Crystals that contain chromium: net spin moments per atom

This table lists the net spin moments per atom of 14 crystals that contain chromium, which I calculated with HSE06 in VASP 6.6.1. The structures used here had already been relaxed with rev-vdW-DF2. Note on the mean atomic mass: it is derived from the formula, not from the calculations.

```
crystal    structure  net moment per atom (μB)  mean atomic mass (u)
Cr2PIBr2        Pmm2                      1.00                  70.3
CrSBr           Pmmn                      1.00                  54.7
Cr4S3I4O        Pmm2                      1.00                  69.0
MnCrP2S6          C2                      0.80                  36.1
CrInBr3       P2_1/c                      0.80                  81.3
CrBr3            R-3                      0.75                  72.9
CrCl3           C2/m                      0.75                  39.6
CrS2       CdI2 type                      0.72                  38.7
CrPTe3          C2/m                      0.58                  93.2
CrPSe4          C2/m                      0.50                  66.5
NbCrSe4       Pmn2_1                      0.48                  76.8
HfCrTe2S2       P2/m                      0.44                  91.6
CrAsSe3         C2/m                      0.40                  72.8
CrClO           P2/c                      0.00                  34.5
```

For the 4 crystals that contain bromine, the net spin moment per atom averages 0.89 μB, against 0.57 μB for the remaining ones. Knowing the mean atomic mass of a crystal in this table tells little about its net spin moment per atom.